The reflectance at 589 nm and onset of strong absorption of 9 crystals of three elements were calculated with VASP at the r2SCAN level and are collected in the table.

| crystal | reflectance at 589 nm (%) | onset of absorption above 10 per μm (eV) |
|---|---|---|
| Sc3Ga5N8 (I-4m2) | 20 | 3.9 |
| TaTlF8 (Amm2) | 7 | 4.6 |
| TiNiO3 (R-3) | 22 | 2.8 |
| BeGeP2 (I-42d) | 31 | 2.9 |
| Mo3Si4Ge2 (C2) | 53 | 1.2 |
| Al2AsN (Cm) | 26 | 3.1 |
| Li3NbO4 (I-43m) | 13 | 4.9 |
| VAuO3 (R-3) | 39 | 1.5 |
| Nb2MoO8 (Cmm2) | 20 | 2.9 |

On the whole, the reflectance at 589 nm is lower where the onset of strong absorption is higher. One exception is BeGeP2, whose onset of strong absorption of 2.9 eV is higher than the 2.8 eV of TiNiO3, whilst its reflectance at 589 nm, 31 %, is higher than 22 %.